Calculated formation energy, density and lattice parameter a for 15 crystals of space group P-3m1 that contain sulfur. Method: LDA. Code: CP2K 2026.2. Densities here are likely slightly too high. LDA usually gives volumes slightly smaller than measured.

| crystal | formation energy (eV/atom) | density (g/cm³) | a (Å) |
|---|---|---|---|
| ZrTiSe2S2 | -1.47 | 4.87 | 3.52 |
| GaInS2 | -0.67 | 4.52 | 3.67 |
| Al2Ge2S5 | -0.79 | 3.68 | 3.56 |
| ZrSeS | -1.58 | 5.02 | 3.64 |
| Pb3SeS2 | -0.58 | 8.36 | 4.15 |
| Mg3Se2S | -1.31 | 3.80 | 3.79 |
| Mo2TeS3 | -0.82 | 6.13 | 3.22 |
| ZnPb2Te2S | -0.36 | 8.14 | 4.19 |
| SnSeS | -0.40 | 5.53 | 3.72 |
| Y2S3 | -2.21 | 4.17 | 4.26 |
| Sn2Se3S | -0.35 | 5.88 | 3.77 |
| GeSn3Se6S2 | -0.30 | 5.81 | 3.71 |
| Cd3Se2S | -0.49 | 6.92 | 3.90 |
| Zn3Se2S | -0.49 | 6.26 | 3.63 |
| MoTeS | -0.58 | 6.85 | 3.32 |

Largest value of lattice parameter a is for Y2S3 (4.26 Å). Smallest is for Mo2TeS3 (3.22 Å). Sorting by lattice parameter a says little about formation energy here.